Shear modulus, bulk modulus and density of crystals of space group Pm

We calculated the shear modulus, bulk modulus and density of 14 crystals of space group Pm with PET-OMat-S, using UPET 0.3.1, and collected the results in the table. Whether all of these crystals can be made is beyond what such calculations show, and some are only known on paper.

| crystal | shear modulus (GPa) | bulk modulus (GPa) | density (g/cm³) |
|---|---|---|---|
| CoRh | 107 | 154.0 | 10.58 |
| Co3PdSi4 | 81 | 175.2 | 6.53 |
| Ni2Ru2Si3Ge | 81 | 174.5 | 7.42 |
| Sc2Ga3InN6 | 80 | 188.3 | 6.29 |
| YAl3Ga3InN8 | 76 | 153.9 | 5.00 |
| Nb3IrSi4 | 57 | 186.6 | 7.97 |
| Zr3TiAl3Si | 44 | 108.2 | 4.92 |
| Al2Ga4As3P3 | 43 | 68.8 | 4.05 |
| Al3In3Co2CuAu | 41 | 95.5 | 7.67 |
| TiAl4CoNi2 | 35 | 106.6 | 4.85 |
| Ga3In3SbAs2P3 | 32 | 54.9 | 4.87 |
| ScAlGa4In2As8 | 25 | 54.6 | 4.73 |
| Li8Ga2Au4AsP | 22 | 61.7 | 7.50 |
| Mg2ZnCdTe4 | 14 | 35.7 | 4.54 |

Where the bulk modulus is higher, the shear modulus is usually higher too. One pair that goes against it is Sc2Ga3InN6 (bulk modulus 188.3 GPa, shear modulus 80 GPa) and CoRh (bulk modulus 154.0 GPa, shear modulus 107 GPa). Sc2Ga3InN6 has the higher bulk modulus, yet its shear modulus is lower.

Mean shear modulus: 30 GPa for the 4 crystals that contain arsenic, 62 GPa for all others. Among these crystals, Mg2ZnCdTe4 has the lowest shear modulus (14 GPa) and CoRh the highest (107 GPa).